A table of minimum direct gap, density and volume per atom for crystals that contain molybdenum

Here we summarize PBE calculations in GPAW of the minimum direct gap, density and volume per atom for 8 crystals that contain molybdenum.

```
crystal             minimum direct gap (eV)  density (g/cm³)  volume per atom (Å³)
MoGeH2O6 (R-3)                        1.717            5.378                 8.232
MoSnH2O6 (R-3)                        1.876            5.729                 9.063
LaZnTlMoO6 (F-43m)                    1.709            7.671                13.001
SrMoGeO6 (P312)                       1.960            4.709                13.801
WMoO6 (P2_1/m)                        0.157            5.394                14.461
CaLaTlMoO6 (F-43m)                    1.847            6.604                14.465
MoSnPbO6 (P312)                       0.908            6.415                14.894
RbSrLaMoO6 (F-43m)                    1.906            5.226                16.012
```

We see no clear trend linking the volume per atom to the density in this set. A useful relation: density equals mean atomic mass over volume per atom. Taking the mass in u and the volume in Å³, one multiplies by 1.6605 to obtain g/cm³.

PBE usually gives volumes slightly larger than measured, and so densities slightly too low.